**Values of density, density of states near the Fermi level and mean nearest-neighbour distance in crystals of space group R3m that contain arsenic**

We computed the density, density of states near the Fermi level and mean nearest-neighbour distance of 16 crystals of space group R3m that contain arsenic at the r2SCAN level in VASP, and the table gathers the values. The mean atomic mass listed alongside is simply derived from each formula. Whether all of these crystals can actually be made is not something these calculations can answer, and some of them are purely hypothetical.

| crystal | density (g/cm³) | DOS within 0.2 eV of the Fermi level (states/eV per atom) | mean atomic mass (u) | mean nearest-neighbour distance (Å) |
|---|---|---|---|---|
| LaLuBiAs | 8.401 | 0.1 | 149.45 | 3.0138 |
| InBBiAs | 6.875 | 0.0 | 102.38 | 2.2999 |
| Al2In2Sb3As | 4.920 | 0.0 | 90.48 | 2.6549 |
| In5As3N2 | 5.985 | 0.1 | 82.69 | 2.3625 |
| In4As2PN | 5.567 | 0.1 | 81.76 | 2.4415 |
| Ga2In2As3N | 5.678 | 0.1 | 75.98 | 2.3576 |
| CuGeAsSe | 5.535 | 0.1 | 72.52 | 2.3659 |
| AlBSbAs | 4.577 | 0.1 | 58.62 | 2.3312 |
| Al3In2As3N2 | 4.787 | 0.1 | 56.34 | 2.2416 |
| Al3AsSe3 | 3.983 | 0.5 | 56.11 | 2.5758 |
| AlGa4As3N2 | 5.235 | 0.1 | 55.87 | 2.1705 |
| B4SbAs5 | 5.459 | 0.1 | 53.96 | 2.1166 |
| InB4As5 | 5.289 | 0.2 | 53.27 | 2.1241 |
| AlGaAsN | 4.647 | 0.1 | 46.41 | 2.0583 |
| Al3B2As2N3 | 3.865 | 0.1 | 29.44 | 1.8261 |
| B2AsN | 4.693 | 0.0 | 27.64 | 1.7224 |

- At the top end of the mean nearest-neighbour distance values sits LaLuBiAs with 3.0138 Å. At the bottom end is B2AsN with 1.7224 Å.
- On the whole, the mean nearest-neighbour distance rises with the mean atomic mass.
- InBBiAs and Al3AsSe3 run against this pattern. InBBiAs has the higher mean atomic mass (102.38 u vs. 56.11 u), and still its mean nearest-neighbour distance, 2.2999 Å, is smaller than the 2.5758 Å found for Al3AsSe3.